This brief collects calculated values of surface energy and mean nearest-neighbour distance for 11 films that contain oxygen. All calculations were done with SevenNet-0 in SevenNet.

```
crystal         crystal structure    film  surface energy (J/m²)  mean nearest-neighbour distance (Å)
CaO(001)                rock salt  14.3 Å                    0.6                                2.376
Ta2O5(010)                   Cmmm  19.7 Å                    0.6                                1.945
AlInCu2O4(010)               C2/m   6.1 Å                    0.7                                1.872
VO2(100)                   rutile   6.9 Å                    0.7                                1.831
In2O3(10-11)                 R-3c   6.9 Å                    0.7                                2.128
ZrHfO4(010)                  Pmmn   3.6 Å                    0.8                                2.022
AlBiO3(11-20)                 R3c  10.8 Å                    1.0                                1.939
ZrO2(100)                P4_2/mnm   9.7 Å                    1.0                                2.035
Y2HfO5(001)                  Cmcm  16.3 Å                    1.2                                2.111
SnO2(001)                    Pa-3   5.1 Å                    1.2                                2.025
SiGeO4(001)                  P2_1  21.4 Å                    1.4                                1.659
```

No clear trend links the surface energy to the mean nearest-neighbour distance in the data shown. Of all entries, SiGeO4(001) shows the smallest mean nearest-neighbour distance, 1.659 Å, while CaO(001) shows the largest, 2.376 Å.